## A computational survey of formation energy and lattice parameter c in crystals of space group P4/nmm that contain carbon

The formation energy and lattice parameter c of 8 crystals of space group P4/nmm that contain carbon were determined by MACE-MPA-0 calculations in MACE and are presented below.

| crystal | formation energy (eV/atom) | c (Å) |
|---|---|---|
| NbCrC | -0.387 | 7.21 |
| NbMoC | -0.408 | 7.74 |
| NbWC | -0.319 | 7.81 |
| CaGeBC | 0.139 | 8.15 |
| HfTaC2 | -0.864 | 9.10 |
| Nb2CN | -0.739 | 9.13 |
| ZrNbC2 | -0.723 | 9.22 |
| ZrHfC2 | -0.949 | 9.39 |

With some exceptions, the crystals with a larger lattice parameter c show a lower formation energy. A counterexample is given by CaGeBC and NbCrC. With a lattice parameter c of 8.15 Å, CaGeBC exceeds NbCrC (7.21 Å) in this respect, but its formation energy, 0.139 eV/atom, is higher than the -0.387 eV/atom found for NbCrC.

The highest formation energy in the table, 0.139 eV/atom, belongs to CaGeBC, and the lowest, -0.949 eV/atom, to ZrHfC2. Substitution down a single group, as in NbCrC -0.387 eV/atom, NbMoC -0.408 eV/atom, NbWC -0.319 eV/atom, affects the formation energy in a non-monotonic manner.